Calculations with SevenNet-0, carried out in SevenNet, gave the lattice parameter c and transverse speed of sound of 11 crystals of space group P2_1 that contain germanium shown in the table.

\begin{tabular}{lrr}
\hline
crystal & c (Å) & transverse speed of sound (km/s) \\
\hline
HfGeO4 & 6.015 & 2.321 \\
Mn2SiGe & 4.649 & 2.722 \\
Co2SiGe & 4.548 & 2.924 \\
Ru2SiGe & 4.855 & 1.985 \\
PdRuGe2 & 4.976 & 1.350 \\
SiGeN2O & 5.426 & 4.325 \\
Re2SiGe & 4.921 & 1.506 \\
Fe2SiGe & 4.568 & 2.558 \\
NiRuGe2 & 4.772 & 1.238 \\
Mg2SiGeN4 & 6.559 & 4.724 \\
FeNiSiGe & 4.582 & 2.350 \\
\hline
\end{tabular}

- The data gave no indication that the transverse speed of sound and the lattice parameter c were related.
- For HfGeO4 and FeNiSiGe, the transverse speed of sound was almost equal, 2.321 km/s versus 2.350 km/s, while the lattice parameter c was 6.015 Å for HfGeO4 and 4.582 Å for FeNiSiGe.
- Of the crystals in the table, Mg2SiGeN4 had the largest lattice parameter c (6.559 Å) and Co2SiGe the smallest lattice parameter c (4.548 Å).